### Maximum zone-centre phonon frequency without LO shift, minimum optical phonon frequency, volume per atom and density for crystals of two elements

Below you will find 9 crystals of two elements. Their maximum zone-centre phonon frequency without LO shift, minimum optical phonon frequency, volume per atom and density were computed with PET-MAD-S 1.6 in UPET 0.3.1.

```
crystal	structure	max. phonon at Γ, no LO shift (cm⁻¹)	min. optical phonon at Γ (cm⁻¹)	volume per atom (Å³)	density (g/cm³)
TaW3	Cmmm	189.49	87.28	16.392	18.55
Ag2B	rutile	490.76	29.10	15.357	8.17
HgSe	wurtzite	177.73	24.65	29.808	7.79
InSn3	Cu3Au type	87.05	-53.53	26.862	7.28
Ag2O	Pn-3m	541.70	41.69	18.021	7.12
Si9Ge5	R3m	491.71	45.62	21.030	3.47
LiBr	wurtzite	337.73	43.42	24.943	2.89
Si3C	R3m	768.00	164.34	14.562	2.74
Si7Ge	Pm	500.68	95.76	20.486	2.73
```

Crystals with a larger volume per atom tend to have a lower maximum zone-centre phonon frequency without LO shift, though not in every case. Not every pair follows this. For Si9Ge5 the volume per atom is 21.030 Å³ and the maximum zone-centre phonon frequency without LO shift is 491.71 cm⁻¹. For TaW3 they are 16.392 Å³ and 189.49 cm⁻¹. So the larger volume per atom here comes with the higher maximum zone-centre phonon frequency without LO shift. HgSe comes out on top in volume per atom, at 29.808 Å³, while Si3C sits at the bottom with 14.562 Å³. Phonon frequencies below zero in this table are imaginary frequencies written with a minus sign. Any such frequency means the structure cannot be stable in this form.